# Volume per atom, band gap and effective electron mass of crystals that contain oxygen

The following 15 crystals that contain oxygen were calculated with r2SCAN in VASP, and the table reports their volume per atom, band gap and effective electron mass.

```
crystal     structure  volume per atom (Å³)  band gap (eV)  electron mass (mₑ)
ZrHfSiGeO8      I-4m2                  11.2          5.441                2.15
NbGaO4           C2/m                  12.5          4.035                1.77
KLaHfO4        P4/nmm                  15.6          3.897                1.11
CsRbBr2O6         R3m                  19.1          4.397                0.84
KTi2BiO6       P4/mmm                  11.9          2.223                0.75
Sr3Hf2TiO9     P4/mmm                  13.3          2.286                0.74
NaLiSO           P3m1                  16.4          0.446                0.60
MgAg2C2O6         R-3                  11.0          1.858                0.59
YScBi2O6         P3m1                  13.9          2.512                0.53
KAlSiO4          P6_3                  14.4          5.222                0.50
BaTi2SnO7        Imma                  12.5          1.697                0.47
CsKGeH6O6          R3                  11.1          4.593                0.42
GaSiO3          P-31m                  11.5          4.530                0.40
ZnCdSnO3         Pmm2                  17.4          0.670                0.40
Mg4Zn3O7          R3m                   9.5          3.044                0.37
```

The band gaps range from 0.446 eV for NaLiSO to 5.441 eV for ZrHfSiGeO8. No clear relation between the volume per atom and the band gap is apparent in this table. Although their volumes per atom are almost equal, at 11.0 Å³ and 11.1 Å³, MgAg2C2O6 and CsKGeH6O6 differ markedly in band gap: 1.858 eV against 4.593 eV. Whether all of these crystals can actually be made is not shown by such calculations, and some are known only on paper.